### Debye temperature, longitudinal speed of sound, Poisson's ratio and minimum optical phonon frequency for a set of crystals of space group Pm

The table lists the Debye temperature, longitudinal speed of sound, Poisson's ratio and minimum optical phonon frequency of 12 crystals of space group Pm, calculated with PET-OMAD-S in UPET.

```
crystal      elastic Debye temperature (K)  longitudinal speed of sound (km/s)  Poisson's ratio  min. optical phonon at Γ (cm⁻¹)
MgZnCd2Te4                           175.6                                 3.4           0.3376                             29.1
TaNbTe5                              183.8                                 3.6           0.3316                             18.2
Cd2Pb6Se5S3                          184.5                                 3.2           0.3301                             25.9
Hg6Sn2TeSe7                          154.5                                 2.6           0.3265                             22.2
GeSn2Pb                              161.8                                 3.1           0.3256                             12.0
NaLaAl2As2                           243.1                                 4.0           0.3142                             80.0
Ga5InAs4N2                           341.5                                 5.0           0.2760                             49.6
KLaAl2As2                            206.5                                 3.5           0.2714                             68.0
Ta2VCN2                              541.4                                 6.4           0.2686                            140.9
RbLaAl2As2                           206.5                                 3.5           0.2605                             53.2
Hf6CN3                               392.4                                 5.0           0.2563                             88.0
HfTi2NbSi8                           548.5                                 6.8           0.2249                            126.6
```

A higher Debye temperature is, for most entries, accompanied by a lower Poisson's ratio. One exception concerns Ga5InAs4N2 and RbLaAl2As2. The Debye temperature is higher for Ga5InAs4N2 (341.5 K) than for RbLaAl2As2 (206.5 K), whereas the Poisson's ratio is higher for Ga5InAs4N2 (0.2760) than for RbLaAl2As2 (0.2605).

The 3 crystals that contain tellurium have a mean Poisson's ratio of 0.3319, compared with 0.2808 for the others. Replacing one element successively by those below it in its group lowers the Poisson's ratio at each step (NaLaAl2As2 0.3142, KLaAl2As2 0.2714, RbLaAl2As2 0.2605).